Here are 20 crystals of three elements, each with its elastic constant C12, longitudinal speed of sound and transverse speed of sound as calculated by MACE-MPA-0. The calculations were run in MACE 0.3.16.

```
crystal           C12 (GPa)  longitudinal speed of sound (km/s)  transverse speed of sound (km/s)
GaBiO4 (P3_121)        22.1                               2.307                               0.9
Al2CuAg (P4/mmm)       82.5                               4.554                               1.9
NbCu6Mo (P4/mmm)       80.8                               5.144                               2.1
GaInAs2 (P-4m2)        23.2                               4.131                               2.2
TaNb3N4 (P3m1)        198.8                               5.779                               2.2
GaPd5P (P4/mmm)       134.6                               4.801                               2.4
FePdPt2 (P4/mmm)      184.0                               4.718                               2.5
Ge3Se2S (P-3m1)        34.8                               4.568                               2.5
Al2TeS (P4/mmm)        51.8                               4.546                               2.5
TiFe2C (Heusler)      339.4                               8.121                               2.6
GaPO4 (I-4)           -12.2                               4.254                               2.7
MnFeCo (I4mm)         -34.2                               4.649                               2.8
Zr6FeS2 (P-62m)       111.6                               5.763                               2.8
ZrMnF6 (Fm-3m)         36.8                               6.263                               2.9
Li6MgCl8 (Fm-3m)       22.5                               5.201                               3.0
LiCuH2 (P4/mmm)        62.4                               5.778                               3.3
HfCrC2 (P4/mmm)       159.9                               6.509                               3.9
Zr4NbN5 (R-3m)        172.0                               7.507                               4.0
NbAl10W (P312)         92.3                               7.120                               4.0
Hf2SiN4 (spinel)      168.1                               7.108                               4.1
```

The longitudinal speed of sound and the elastic constant C12 are broadly linked, in that crystals with a higher longitudinal speed of sound mostly show a higher elastic constant C12. One exception is ZrMnF6. Its longitudinal speed of sound of 6.263 km/s is higher than the 4.718 km/s of FePdPt2, but its elastic constant C12, at 36.8 GPa, is lower than that of FePdPt2, at 184.0 GPa. Of all the crystals in the table, TiFe2C has the highest elastic constant C12, at 339.4 GPa, and MnFeCo has the lowest, at -34.2 GPa.